## Crystals of two elements: elastic constant C11, Young's modulus and elastic constant C12

The table lists 8 crystals of two elements with their elastic constant C11, Young's modulus and elastic constant C12, calculated with MS2 in GPAW 26.7.0.

<table>
<tr><th>crystal</th><th>structure</th><th>C11 (GPa)</th><th>Young's modulus (GPa)</th><th>C12 (GPa)</th></tr>
<tr><td>TaC</td><td>rock salt</td><td>785.8</td><td>568.4</td><td>129.88</td></tr>
<tr><td>NbC</td><td>rock salt</td><td>718.3</td><td>536.0</td><td>119.18</td></tr>
<tr><td>BAs</td><td>wurtzite</td><td>350.2</td><td>316.6</td><td>60.45</td></tr>
<tr><td>GeS</td><td>rock salt</td><td>191.8</td><td>124.5</td><td>9.73</td></tr>
<tr><td>LaS</td><td>rock salt</td><td>210.8</td><td>108.5</td><td>24.41</td></tr>
<tr><td>InAs</td><td>zinc blende</td><td>81.6</td><td>71.3</td><td>45.69</td></tr>
<tr><td>Mg2Sn</td><td>antifluorite</td><td>74.1</td><td>66.3</td><td>29.93</td></tr>
<tr><td>AgCl</td><td>rock salt</td><td>68.0</td><td>19.5</td><td>40.61</td></tr>
</table>

A higher Young's modulus tends to go with a higher elastic constant C11, though not in every case. An exception is GeS: its Young's modulus is higher than that of LaS (124.5 GPa against 108.5 GPa), yet its elastic constant C11 is lower (191.8 GPa against 210.8 GPa). Young's modulus: maximum for TaC (568.4 GPa), minimum for AgCl (19.5 GPa).